# Films that contain silicon: density of states near the Fermi level and work function

None of the values in this table are measured. The density of states near the Fermi level and work function of these 9 films that contain silicon come from vdW-DF-cx calculations carried out in SIESTA 5.4.2. Before these calculations, the structures had been relaxed with r2SCAN, which is not the method used for the values here.

```
crystal        crystal structure    film  DOS within 0.2 eV of the Fermi level (states/eV per atom)  work function (eV)
HfNi2Si(001)                Pmma   6.0 Å                                                      0.866               3.677
TaWSi(010)                  Ima2   9.0 Å                                                      0.863               3.741
NbWSi4(100)                 Cmmm   6.9 Å                                                      0.808               4.119
TiSi(110)                   Pnma   6.3 Å                                                      0.784               3.885
ZrNi2Si2(100)             I4/mmm   9.3 Å                                                      0.715               4.397
TiIrSi2(010)              Pmc2_1   9.3 Å                                                      0.671               4.630
TiNiSiGe(100)             Pmn2_1   7.7 Å                                                      0.514               4.178
Si7C(100)                   C2/m   7.5 Å                                                      0.336               4.771
PdPtSi(100)                I-4m2  12.1 Å                                                      0.312               5.016
```

- In most cases, going to a crystal with a larger work function brings a lower density of states near the Fermi level.
- The tendency does not hold everywhere. Take NbWSi4(100) and TiSi(110): NbWSi4(100) has the larger work function, 4.119 eV against 3.885 eV, but its density of states near the Fermi level of 0.808 states/eV per atom is higher than the 0.784 states/eV per atom of TiSi(110).
- The density of states near the Fermi level runs from 0.312 states/eV per atom for PdPtSi(100) up to 0.866 states/eV per atom for HfNi2Si(001).